## Computed effective electron mass and minimum direct gap of crystals that contain calcium

The values of effective electron mass and minimum direct gap shown here for 8 crystals that contain calcium come from PW91 calculations carried out in VASP. The crystal structures were relaxed beforehand with PBE.

```
crystal      structure  electron mass (mₑ)  minimum direct gap (eV)
CaSnO2             R3m                1.50                     2.37
CaSO4           Pmn2_1                0.53                     5.95
SrCaZr2O6       P4/mmm                0.52                     3.63
NaCa2Nb3O10     P4/mmm                0.46                     1.91
NaCa2Ta3O10     P4/mmm                0.43                     2.58
CaSn2PbO6       P4/mmm                0.23                     2.16
SrCaSn2O6       P4/mmm                0.19                     2.12
BaCaSn2O6       P4/mmm                0.17                     1.67
```

CaSO4 has the largest minimum direct gap in the table, at 5.95 eV, while BaCaSn2O6 has the smallest minimum direct gap, at 1.67 eV. Crystals with a larger minimum direct gap mostly show a larger effective electron mass as well, with some exceptions. This does not hold for SrCaZr2O6 and CaSnO2. The minimum direct gap of SrCaZr2O6 is larger (3.63 eV against 2.37 eV), but its effective electron mass of 0.52 mₑ is smaller than the 1.50 mₑ of CaSnO2. The 4 crystals that contain tin have a mean minimum direct gap of 2.08 eV, compared with 3.52 eV for the rest.

These results say nothing about whether every crystal here can actually be made. Some are known only from calculations.